Calculated defect formation energy and density of states near the Fermi level for a set of point defects in crystals that contain niobium

For 11 point defects in crystals that contain niobium, the defect formation energy and density of states near the Fermi level listed in the table are results of calculations carried out with VASP at the PBE level.

```json
[
  {"crystal": "Nb3Ge", "crystal structure": "Pm-3n", "defect": "Nb-on-Ge antisite, cell of 32 atoms", "defect formation energy (eV)": 0.954, "DOS within 0.4 eV of the Fermi level (states/eV per atom)": 0.933},
  {"crystal": "NbW2", "crystal structure": "I4/mmm", "defect": "Nb vacancy, −1.6% biaxial strain in the (001) plane, cell of 26 atoms", "defect formation energy (eV)": 4.563, "DOS within 0.4 eV of the Fermi level (states/eV per atom)": 0.641},
  {"crystal": "Nb5Si3", "crystal structure": "P6_3/mcm", "defect": "Nb interstitial, cell of 33 atoms", "defect formation energy (eV)": 3.708, "DOS within 0.4 eV of the Fermi level (states/eV per atom)": 0.599},
  {"crystal": "NbCrW2P2", "crystal structure": "P4mm", "defect": "W-on-Nb antisite, cell of 24 atoms", "defect formation energy (eV)": 0.716, "DOS within 0.4 eV of the Fermi level (states/eV per atom)": 0.573},
  {"crystal": "Ti3NbN4", "crystal structure": "P4/mmm", "defect": "N vacancy (next to 4 Nb and 2 Ti), cell of 31 atoms", "defect formation energy (eV)": 1.448, "DOS within 0.4 eV of the Fermi level (states/eV per atom)": 0.446},
  {"crystal": "Nb2AlC", "crystal structure": "P6_3/mmc", "defect": "C interstitial, cell of 33 atoms", "defect formation energy (eV)": 0.915, "DOS within 0.4 eV of the Fermi level (states/eV per atom)": 0.383},
  {"crystal": "Nb3WSi8", "crystal structure": "Immm", "defect": "Si vacancy (site 1 of 3), cell of 35 atoms", "defect formation energy (eV)": 3.013, "DOS within 0.4 eV of the Fermi level (states/eV per atom)": 0.371},
  {"crystal": "NbC", "crystal structure": "rock salt", "defect": "N interstitial, cell of 33 atoms", "defect formation energy (eV)": 3.635, "DOS within 0.4 eV of the Fermi level (states/eV per atom)": 0.335},
  {"crystal": "Zr3NbC4", "crystal structure": "R-3m", "defect": "Zr vacancy (site 2 of 2), cell of 31 atoms", "defect formation energy (eV)": 8.805, "DOS within 0.4 eV of the Fermi level (states/eV per atom)": 0.320},
  {"crystal": "Ti2Ta3NbC6", "crystal structure": "Pm", "defect": "Ta vacancy (site 1 of 3), cell of 23 atoms", "defect formation energy (eV)": 5.415, "DOS within 0.4 eV of the Fermi level (states/eV per atom)": 0.252},
  {"crystal": "NbWMoSi6", "crystal structure": "I4mm", "defect": "Mo-on-W antisite, cell of 36 atoms", "defect formation energy (eV)": -0.430, "DOS within 0.4 eV of the Fermi level (states/eV per atom)": 0.228}
]
```

The densities of states near the Fermi level do not follow the defect formation energies in any recognisable way across these crystals. The density of states near the Fermi level spans the range from 0.228 states/eV per atom for the Mo-on-W antisite in NbWMoSi6 to 0.933 states/eV per atom for the Nb-on-Ge antisite in Nb3Ge. The 4 crystals that contain carbon have a mean density of states near the Fermi level of 0.323 states/eV per atom, compared with 0.542 states/eV per atom for the remainder. All defects considered here are neutral, with energies given for atoms exchanged with the pure elements.